**Computed density and volume per atom for crystals that contain nickel**

Using PBE in the unnamed code, we calculated the density and volume per atom of 8 crystals that contain nickel, and the results are collected in the table below. Unlike the other columns, the mean atomic mass was not calculated but simply read off the chemical formula.

| crystal | structure | density (g/cm³) | volume per atom (Å³) | mean atomic mass (u) |
|---|---|---|---|---|
| Al4Ni | I4/m | 3.8 | 14.68 | 33 |
| NiO | P4/mmm | 4.6 | 13.46 | 37 |
| TiNi3Si4 | R3 | 5.6 | 12.57 | 42 |
| Al3CoNi2 | P-3m1 | 5.9 | 11.98 | 43 |
| NiSi | NiAs type | 5.6 | 12.87 | 43 |
| Ni3F | I4/mmm | 7.3 | 11.14 | 49 |
| AlNi3 | P-6m2 | 7.2 | 11.64 | 51 |
| Ni3Cu2 | I4/mmm | 8.9 | 11.27 | 61 |

On the whole, crystals with a higher density have a smaller volume per atom, though the rule is not strict. One pair that breaks the pattern is Ni3Cu2 and Ni3F. Although Ni3Cu2 has a higher density (8.9 g/cm³, compared with 7.3 g/cm³ for Ni3F), its volume per atom is larger (11.27 Å³, compared with 11.14 Å³).

Because density is the mean atomic mass divided by the volume per atom, heavier atoms can compensate for a looser packing. That is what happens with Ni3Cu2: its atoms average 61 u, against 49 u for Ni3F, so it is the denser crystal despite its larger volume per atom. The volume per atom spans the range from 11.14 Å³ for Ni3F to 14.68 Å³ for Al4Ni.